## Molybdenum-doped crystals: substitution energy, gap between filled and empty levels and distance to the site's neighbours

All values in the following table come from r2SCAN calculations in the unnamed plane-wave code and give the substitution energy, gap between filled and empty levels and distance to the site's neighbours of 14 molybdenum-doped crystals.

| crystal | crystal structure | defect | substitution energy (eV) | gap between filled and empty levels (eV) | mean distance to neighbours (Å) |
|---|---|---|---|---|---|
| MgSe | zinc blende | Mo-doped, cell of 54 atoms | 4.740 | 0.0 | 2.6185 |
| ScTaO4 | P2/c | Mo-doped, cell of 24 atoms | 4.174 | 0.5 | 1.9858 |
| Ba2LaTaO6 | R-3 | Mo-doped, cell of 40 atoms | 4.096 | 0.3 | 1.9816 |
| SiC | P6_3mc | Mo-doped, cell of 48 atoms | 3.971 | 0.5 | 2.0278 |
| YTaO4 | P2/c | Mo-doped, cell of 24 atoms | 3.898 | 0.7 | 2.0139 |
| ZnS | zinc blende | Mo-doped, cell of 32 atoms | 3.583 | 0.8 | 2.3502 |
| Ca2Nb2O7 | Fd-3m | Mo-doped, cell of 44 atoms | 3.346 | 0.4 | 1.9530 |
| MgTaNbO6 | P-42_1m | Mo-doped, cell of 36 atoms | 3.287 | 0.6 | 1.9755 |
| ZnO | wurtzite | Mo-doped, cell of 36 atoms | 3.265 | 0.0 | 1.9755 |
| KNbO3 | Amm2 | Mo-doped, cell of 30 atoms | 3.204 | 0.0 | 1.9546 |
| Mg2TaN3 | C2/m | Mo-doped, cell of 36 atoms | 3.116 | 0.0 | 2.1110 |
| ScV2AgO7 | C2 | Mo-doped, cell of 33 atoms | 2.459 | 0.3 | 1.8225 |
| Cu2O | Pn-3m | Mo-doped, cell of 48 atoms | 1.785 | 0.3 | 2.0929 |
| TaP | I4_1md | Mo-doped, cell of 36 atoms | 0.770 | 0.0 | 2.5045 |

Knowing the substitution energy of a crystal here does not tell you much about its distance to the site's neighbours, since the two are not related in any obvious way. Looking at the distance to the site's neighbours, the values span from 1.8225 Å for Mo-doped ScV2AgO7 to 2.6185 Å for Mo-doped MgSe. All defects here are neutral, and the energies are given for atoms exchanged with the pure elements.